Below are PET-OMAD-S values of maximum zone-centre phonon frequency without LO shift, density and lattice parameter a for 7 crystals with the rock-salt structure that contain fluorine, obtained with UPET. The column of mean atomic mass follows directly from each formula.

```
crystal  max. phonon at Γ, no LO shift (cm⁻¹)  mean atomic mass (u)  density (g/cm³)   a (Å)
LiF                                    287.51                  13.0            2.687  4.0025
NaF                                    236.60                  21.0            2.778  4.6478
KF                                     174.67                  29.0            2.579  5.3091
RbF                                    146.20                  52.2            3.925  5.6122
AgF                                    200.00                  63.4            7.242  4.8821
CsF                                    111.78                  76.0            4.800  5.9458
TlF                                     61.35                 111.7            8.822  5.5199
```

- Where the density is higher, the mean atomic mass is usually higher too.
- The trend does not hold for LiF and KF: with a higher density (2.687 g/cm³ against 2.579 g/cm³), LiF has a lower mean atomic mass (13.0 u against 29.0 u).
- Although its atoms are heavier, KF is the less dense of the two. Its volume per atom is 18.706 Å³, against 8.015 Å³ for LiF.
- With only one element changing down its group, the density goes up and down: LiF 2.687 g/cm³, NaF 2.778 g/cm³, KF 2.579 g/cm³, RbF 3.925 g/cm³, CsF 4.800 g/cm³.
- Extremes of density: TlF at 8.822 g/cm³ and KF at 2.579 g/cm³.